**Table of bulk modulus, mean nearest-neighbour distance and Young's modulus for crystals that contain arsenic**

Below are the bulk modulus, mean nearest-neighbour distance and Young's modulus of 10 crystals that contain arsenic. They were calculated with GFN1-xTB. The program was tblite. Unlike the other columns, the mean atomic mass does not come from the calculations. It is read off the formula.

\begin{tabular}{lrrrrr}
\hline
crystal & structure & bulk modulus (GPa) & mean nearest-neighbour distance (Å) & mean atomic mass (u) & Young's modulus (GPa) \\
\hline
GaInAsP & P-4m2 & 66 & 2.49 & 73 & 69.5 \\
Al3InAs2P2 & Pm & 65 & 2.39 & 51 & 70.8 \\
AlGa5As6 & R3 & 54 & 2.46 & 69 & 74.6 \\
Al5Ga3As7P & Cm & 64 & 2.42 & 56 & 77.6 \\
AlGa2As2P & C2 & 61 & 2.42 & 58 & 81.7 \\
Al3As2P & C222\_1 & 68 & 2.39 & 44 & 82.5 \\
Al2AsP & Pmn2\_1 & 69 & 2.38 & 40 & 86.3 \\
Al2AsP & Cc & 69 & 2.38 & 40 & 86.7 \\
Al5As2P3 & I-4m2 & 69 & 2.39 & 38 & 88.4 \\
Al5As2P3 & C2 & 69 & 2.39 & 38 & 89.2 \\
\hline
\end{tabular}

Consider the 4 crystals that contain gallium. Their bulk modulus has a mean of 61 GPa. The other crystals have a mean bulk modulus of 68 GPa. Crystals with a higher bulk modulus mostly have a lower mean atomic mass. Compare GaInAsP with Al5Ga3As7P. The bulk modulus is higher for GaInAsP (66 GPa against 64 GPa). The mean atomic mass is higher for GaInAsP (73 u against 56 u). This runs against the tendency.